Here are 7 crystals of space group Pm-3m that contain sulfur. For each I give the linear thermal expansion coefficient at 300 K, formation energy, heat capacity at 300 K and entropy at 298 K as I calculated them at the PET-OMAD-S level with UPET 0.3.1.

```
crystal  linear thermal expansion at 300 K (×10⁻⁶/K)  formation energy (eV/atom)  isobaric heat capacity at 300 K (J/(K·mol of atoms))  entropy at 298 K (J/(K·mol of atoms))
Y3ScS4                                         10.53                       -2.10                                                  23.1                                     29
SrCa3S4                                        15.11                       -2.20                                                  23.8                                     30
Y4Se3S                                         18.54                       -1.92                                                  24.7                                     35
Mg3PbS4                                        21.53                       -1.12                                                  24.4                                     33
Li8Se3S                                        28.89                       -1.28                                                  22.4                                     24
Na8Se3S                                        30.14                       -1.04                                                  24.9                                     37
K8Se3S                                         31.98                       -1.09                                                  25.4                                     44
```

I get the highest formation energy for Na8Se3S (-1.04 eV/atom) and the lowest formation energy for SrCa3S4 (-2.20 eV/atom). As far as I can see, linear thermal expansion coefficient at 300 K and formation energy tend to rise together here. One case that goes against this is SrCa3S4 and Y3ScS4: SrCa3S4 has the larger linear thermal expansion coefficient at 300 K of the two (15.11 ×10⁻⁶/K against 10.53 ×10⁻⁶/K), yet its formation energy of -2.20 eV/atom is lower than the -2.10 eV/atom of Y3ScS4.